Collected below are the longitudinal speed of sound, density and maximum atomic spin moment of 6 crystals that contain manganese, obtained from PBE calculations carried out with SIESTA.

| crystal | structure | longitudinal speed of sound (km/s) | density (g/cm³) | max. spin moment of an atom (μB) |
|---|---|---|---|---|
| Cs4MnCoS4 | I222 | 2.949 | 4.0 | 4.37 |
| CsMnF3 | cubic perovskite | 4.639 | 5.0 | 4.59 |
| CsRbMnF6 | F-43m | 2.544 | 3.7 | 2.70 |
| KMnF3 | cubic perovskite | 5.935 | 3.3 | 4.52 |
| MnF2 | P4_2/mnm | 5.508 | 3.8 | 4.59 |
| Rb2MnF6 | Fm-3m | 2.824 | 3.5 | 2.72 |

Crystals with a higher longitudinal speed of sound tend to have a larger maximum atomic spin moment as well. A comparison of KMnF3 with CsMnF3 runs the other way. With 5.935 km/s against 4.639 km/s, the longitudinal speed of sound of KMnF3 is higher, while its maximum atomic spin moment, 4.52 μB against 4.59 μB, is smaller.

A mean longitudinal speed of sound of 3.377 km/s holds for the 3 crystals that contain caesium, and one of 4.756 km/s for all other entries. The highest longitudinal speed of sound in the table, 5.935 km/s, belongs to KMnF3, whereas CsRbMnF6 has the lowest, 2.544 km/s.